**Computed density of states near the Fermi level, mean nearest-neighbour distance and net spin moment per atom for a set of films that contain nickel**

The following table summarises calculated density of states near the Fermi level, mean nearest-neighbour distance and net spin moment per atom for 10 films that contain nickel, obtained with PBEsol in VASP.

| crystal | crystal structure | film | DOS within 0.2 eV of the Fermi level (states/eV per atom) | mean nearest-neighbour distance (Å) | net moment per atom (μB) |
|---|---|---|---|---|---|
| Mg3Ni2O5(001) | – | 10 Å, Ni at the surface | 0.27 | 2.0646 | 0.3 |
| Fe2NiSi(110) | F-43m | 7.9 Å | 0.87 | 2.3722 | 1.2 |
| Fe2Ni(110) | Cmme | 3.5 Å | 1.04 | 2.2878 | 2.1 |
| NiCu(110) | P4/nmm | 7.0 Å | 1.13 | 2.4093 | 0.2 |
| CoNiPt(0001) | – | 12 Å, Pt at the surface | 1.15 | 2.4324 | 0.9 |
| MnFe3NiPt(110) | P4mm | 5.4 Å | 1.18 | 2.4756 | 2.2 |
| Co3Ni(110) | P4/mmm | 5.2 Å | 1.48 | 2.4082 | 1.5 |
| Ni2Pt(110) | I4/mmm | 7.5 Å | 1.71 | 2.4271 | 0.5 |
| Ni3Pd(010) | P2_1/m | 7.2 Å | 1.72 | 2.4118 | 0.6 |
| Ni5Pd2(100) | C2/m | 8.0 Å | 1.77 | 2.4476 | 0.6 |

The density of states near the Fermi level ranges from 0.27 states/eV per atom for Mg3Ni2O5(001) to 1.77 states/eV per atom for Ni5Pd2(100). In these crystals, a higher density of states near the Fermi level generally goes along with a larger mean nearest-neighbour distance. A counterexample is provided by Ni3Pd(010), whose density of states near the Fermi level of 1.72 states/eV per atom is higher than the 1.18 states/eV per atom of MnFe3NiPt(110), while its mean nearest-neighbour distance of 2.4118 Å is smaller than that of MnFe3NiPt(110), which is 2.4756 Å.